Crystals that contain aluminium: band gap and effective hole mass

This table gives the band gap and effective hole mass of 6 crystals that contain aluminium. The figures were calculated, using AK13 within VASP. Note for reference: the atomic positions and cells were relaxed with HSE06 before these calculations were run. Bear in mind that the mean atomic mass is a property of the formula alone and not an output of the calculations.

| crystal | structure | mean atomic mass (u) | band gap (eV) | hole mass (mₑ) |
|---|---|---|---|---|
| InAlSb2 | P3m1 | 96 | 1.149 | 0.200 |
| AlInAs2 | P3m1 | 73 | 1.646 | 0.293 |
| AlInP2 | P3m1 | 51 | 2.552 | 0.450 |
| InAlN2 | P3m1 | 42 | 1.804 | 0.658 |
| GaAlN2 | P3m1 | 31 | 3.856 | 0.771 |
| AlN | wurtzite | 20 | 5.466 | 0.807 |

The largest effective hole mass in the table belongs to AlN, at 0.807 mₑ, and the smallest to InAlSb2, at 0.200 mₑ. Sorting the crystals by mean atomic mass gives exactly the reverse of the order by effective hole mass, without exception. Averaged over the 3 crystals that contain nitrogen, the effective hole mass is 0.745 mₑ. For the remaining crystals it is 0.314 mₑ.